## Calculated band gap and ionisation energy for films that contain silicon

Below are band gap and ionisation energy for 14 films that contain silicon. They come from calculations with PBE, carried out in CP2K. These calculations start from structures relaxed earlier with r2SCAN.

```
crystal          crystal structure             film  band gap (eV)  ionisation energy (eV)
Si5Ge(100)                    Imm2  7.8 Å, H-capped          1.336                   4.702
Rb2SiF6(110)                 Fm-3m           12.2 Å          6.644                   8.059
SiO2(110)                    I-42d           10.6 Å          4.184                   8.163
Li2SiO3(110)                Cmc2_1           13.7 Å          4.537                   6.921
SiGe(10-10)                 P6_3mc  6.8 Å, H-capped          1.049                   4.556
NbSi2BiO8(100)               I-4m2            3.4 Å          1.190                   6.710
SiGeO4(110)                 I4_1md            6.5 Å          3.006                   8.695
HfSiO4(100)                P-42_1m            4.5 Å          5.169                   8.107
Si2GeSn(11-20)                P3m1  6.2 Å, H-capped          2.061                   4.888
Si2Ge3Sn(100)                I-4m2  6.1 Å, H-capped          1.096                   4.505
TiSiO4(100)                   C2/m           13.3 Å          1.409                   5.801
Al2Si2O7(001)                 C2/c            8.8 Å          4.681                   6.611
Si3Ge2Sn(11-20)               P3m1  4.0 Å, H-capped          2.064                   5.008
SiSn(10-10)               wurtzite  3.7 Å, H-capped          1.543                   4.951
```

The ionisation energy is highest for SiGeO4(110), with 8.695 eV, and lowest for Si2Ge3Sn(100), with 4.505 eV. On the whole, the ionisation energy rises with the band gap: where the band gap is larger, the ionisation energy is mostly higher too.

For Si2GeSn(11-20) and NbSi2BiO8(100) the order is different: Si2GeSn(11-20) has the larger band gap (2.061 eV versus 1.190 eV), while its ionisation energy (4.888 eV) is lower than that of NbSi2BiO8(100) (6.710 eV). A further exception is Rb2SiF6(110) compared with SiGeO4(110). Although Rb2SiF6(110) has a larger band gap (6.644 eV versus 3.006 eV), its ionisation energy of 8.059 eV is lower than the 8.695 eV found for SiGeO4(110).